Calculated band gap and electron affinity of films that contain tin

In this section I turn to 9 films that contain tin. Their band gap and electron affinity, as listed below, come from calculations with HSE06@PBE that I carried out in GPAW. I did not relax the structures with the method used for the properties but beforehand, with PBE.

| crystal | crystal structure | film | band gap (eV) | electron affinity (eV) |
|---|---|---|---|---|
| Rb2SnF6(10-10) | P-3m1 | 21.4 Å | 7.536 | 1.75 |
| SrSnO3(001) | Pnma | 5.8 Å | 3.503 | 3.07 |
| Mg2ZnSnO4(001) | – | 9 Å, Sn at the surface | 3.243 | 2.53 |
| SnO2(0001) | P3_121 | 6.4 Å | 2.905 | 6.48 |
| Si4GeSn(100) | Imm2 | 4.0 Å, H-capped | 2.260 | 2.91 |
| Mg2SiSnN4(100) | I-4 | 4.7 Å | 1.690 | 3.51 |
| GeSn2Te2Se(010) | P2_1/m | 4.3 Å | 1.262 | 3.69 |
| Ge2SnTe2Se(11-20) | P3m1 | 6.3 Å | 0.996 | 4.09 |
| GeSnTeS(010) | Cm | 6.3 Å | 0.882 | 4.01 |

By and large, electron affinity and band gap run against each other in this table. Consider SnO2(0001) and GeSn2Te2Se(010). The electron affinity is 6.48 eV for SnO2(0001) and 3.69 eV for GeSn2Te2Se(010), so SnO2(0001) has the larger electron affinity. Its band gap, however, is larger: 2.905 eV, as against 1.262 eV. The electron affinity ranges from 1.75 eV for Rb2SnF6(10-10) to 6.48 eV for SnO2(0001).